Band gap and electron affinity in a set of films that contain selenium

Here I report calculated band gap and electron affinity for 11 films that contain selenium. All values come from PBEsol calculations carried out in VASP.

| crystal | crystal structure | film | band gap (eV) | electron affinity (eV) |
|---|---|---|---|---|
| ZrSe2(100) | Pca2_1 | 13.3 Å | 0.79 | 3.3 |
| ZnCdTeSe(11-20) | P3m1 | 4.3 Å | 2.44 | 3.3 |
| Pb2TeSe(110) | Pmc2_1 | 6.3 Å | 0.95 | 3.5 |
| KVSe2(001) | C2/c | 5.2 Å | 0.23 | 3.7 |
| MgCd2Te2Se(11-20) | P3m1 | 8.9 Å | 1.74 | 3.8 |
| Zn2CdSeS2(100) | Imm2 | 5.9 Å | 1.89 | 3.9 |
| ZnSe(110) | zinc blende | 11.9 Å | 1.71 | 4.0 |
| Y6Sc3Al3Se4O14(11-20) | – | 8 Å, Se at the surface | 2.52 | 4.2 |
| Li2Ga2Se3S(010) | Cm | 9.8 Å | 1.03 | 4.4 |
| HgSe(110) | zinc blende | 8.8 Å | 0.54 | 4.8 |
| HfSe2(001) | P2_1/c | 6.5 Å | 1.14 | 4.9 |

The band gap ranges from 0.23 eV for KVSe2(001) to 2.52 eV for Y6Sc3Al3Se4O14(11-20). Sorting the crystals by band gap reveals no clear pattern in the electron affinity. I find a mean band gap of 2.02 eV for the 3 crystals that contain cadmium, and of 1.11 eV for all others.